Density, formation energy and mean nearest-neighbour distance of crystals that contain strontium

Using SevenNet at the SevenNet-0 level, we calculated the density, formation energy and mean nearest-neighbour distance of 7 crystals that contain strontium. The values are listed below. The mean atomic mass is determined by the formula and does not depend on the calculations.

| crystal | structure | density (g/cm³) | mean atomic mass (u) | formation energy (eV/atom) | mean nearest-neighbour distance (Å) |
|---|---|---|---|---|---|
| Sr2HgPdO4 | P4/mmm | 6.0 | 68 | −1.521 | 2.173 |
| Sr2ZrHfO6 | P4mm | 6.2 | 54 | −3.312 | 2.193 |
| SrZrO3 | Imma | 5.2 | 45 | −3.271 | 2.202 |
| BaSrZr2O6 | I-42m | 5.6 | 50 | −3.259 | 2.248 |
| SrH2 | fluorite | 3.0 | 30 | −0.608 | 2.533 |
| SrPd2Ge2 | I4/mmm | 7.2 | 89 | −0.729 | 2.712 |
| SrCa6Si | P4/mmm | 2.0 | 45 | −0.045 | 3.500 |

If the crystals are compared in pairs, the one with the higher formation energy usually also has the larger mean nearest-neighbour distance. The trend does not hold everywhere. Compare Sr2HgPdO4 and SrZrO3, with a formation energy of −1.521 eV/atom and −3.271 eV/atom respectively. Although Sr2HgPdO4 has the higher formation energy, its mean nearest-neighbour distance of 2.173 Å is smaller than the 2.202 Å found for SrZrO3.